## Calculated bulk modulus and transverse speed of sound of crystals that contain barium

I calculated bulk modulus and transverse speed of sound for 8 crystals that contain barium with SevenNet-l3i5+D3(BJ), using SevenNet. The results are collected in the table below.

| crystal | bulk modulus (GPa) | transverse speed of sound (km/s) |
|---|---|---|
| BaSrZrTiO6 (F-43m) | 164 | 4.000 |
| Ba2SnPbO6 (Fm-3m) | 131 | 3.186 |
| BaGaBH2O3 (P6_3/m) | 73 | 2.293 |
| BaSrCl2F2 (Imma) | 46 | 2.131 |
| BaHgAsF (P4/nmm) | 50 | 1.563 |
| Ba2TaGaO6 (Fm-3m) | 157 | 3.321 |
| BaSrZr2O6 (Pmm2) | 147 | 3.720 |
| BaNaHfNbO6 (F-43m) | 173 | 3.881 |

On the whole, a higher transverse speed of sound goes with a higher bulk modulus in this table. An exception is BaSrZrTiO6: its transverse speed of sound (4.000 km/s) is higher than that of BaNaHfNbO6 (3.881 km/s), yet its bulk modulus (164 GPa) is lower than that of BaNaHfNbO6 (173 GPa). The highest transverse speed of sound in the table belongs to BaSrZrTiO6 (4.000 km/s), the lowest to BaHgAsF (1.563 km/s).